### Density and lattice parameter c for a set of crystals of space group Pmn2_1 that contain phosphorus

The table lists the density and lattice parameter c of 6 crystals of space group Pmn2_1 that contain phosphorus, calculated with LDA in VASP.

```
crystal,density (g/cm³),c (Å)
IrPS,9.25,5.63
In2AsP,5.34,5.92
Ga2AsP,4.90,5.49
ZnSnP2,4.67,5.57
GaInP2,4.63,6.50
Al2AsP,3.12,5.53
```

In this table, the lattice parameter c and the density show no clear relation.